Band gaps of crystals of space group Cm

For 11 crystals of space group Cm, I computed the band gaps with VASP at the LDA level, and the results are collected in the following table. The geometry of each crystal comes from a prior relaxation with PBE. The column of mean atomic masses is derived from the formulas alone.

```json
[
  {"crystal": "YNb", "mean atomic mass (u)": 90.91, "band gap (eV)": 0.0},
  {"crystal": "TaNbP2", "mean atomic mass (u)": 83.95, "band gap (eV)": 0.0},
  {"crystal": "Co5Pt3Si8", "mean atomic mass (u)": 69.04, "band gap (eV)": 0.0},
  {"crystal": "In2SiGeO7", "mean atomic mass (u)": 40.21, "band gap (eV)": 2.1},
  {"crystal": "Ti3VSi8", "mean atomic mass (u)": 34.94, "band gap (eV)": 0.0},
  {"crystal": "Ga2SiGeO7", "mean atomic mass (u)": 32.01, "band gap (eV)": 2.4},
  {"crystal": "NbVO5", "mean atomic mass (u)": 31.98, "band gap (eV)": 1.7},
  {"crystal": "Si8SnC3", "mean atomic mass (u)": 31.62, "band gap (eV)": 0.0},
  {"crystal": "SiGeN2O", "mean atomic mass (u)": 28.95, "band gap (eV)": 3.3},
  {"crystal": "Sc2SiGeO7", "mean atomic mass (u)": 27.51, "band gap (eV)": 4.3},
  {"crystal": "Al2SiGeO7", "mean atomic mass (u)": 24.24, "band gap (eV)": 3.4}
]
```

The series Al2SiGeO7 3.4 eV, Ga2SiGeO7 2.4 eV, In2SiGeO7 2.1 eV differs in one element only, taken from successive rows of one group. Along it, the band gap falls each time. The table shows a general trend of smaller band gaps in crystals with higher mean atomic masses. Compared with Si8SnC3, In2SiGeO7 has a higher mean atomic mass, 40.21 u against 31.62 u. Its band gap, however, is larger: 2.1 eV for In2SiGeO7 and 0.0 eV for Si8SnC3. Ga2SiGeO7 and Si8SnC3 have nearly the same mean atomic mass (32.01 u and 31.62 u), yet their band gaps differ clearly: 2.4 eV against 0.0 eV. Calculations with LDA generally give band gaps below the measured values.